**Crystals of space group Cmmm that contain aluminium: calculated volume per atom and density**

This table gathers calculated values of volume per atom and density for 10 crystals of space group Cmmm that contain aluminium. The calculations used PBE and were run in GPAW.

| crystal | volume per atom (Å³) | density (g/cm³) |
|---|---|---|
| AlCuH4 | 8.34 | 3.14 |
| TiAl2 | 15.97 | 3.53 |
| AlW | 15.45 | 11.33 |
| AlIn3N4 | 11.90 | 7.46 |
| Sc2AlGa | 19.16 | 4.04 |
| Al3Rh2Ru | 13.57 | 7.91 |
| Al3Cu | 15.19 | 3.95 |
| Al8CoCuRh2 | 16.46 | 4.57 |
| YSc2Al3O9 | 10.01 | 4.46 |
| Al3PtRh2 | 14.03 | 9.51 |

We find no clear connection between the volume per atom and the density in this set. Dividing the mean atomic mass by the volume per atom gives the density. For mass in u and volume in Å³, a factor of 1.6605 converts the result to g/cm³. At the two ends of the volume per atom range sit Sc2AlGa, with 19.16 Å³, and AlCuH4, with 8.34 Å³. AlW and Al3Cu are close in volume per atom (15.45 Å³, 15.19 Å³) yet far apart in density (11.33 g/cm³, 3.95 g/cm³).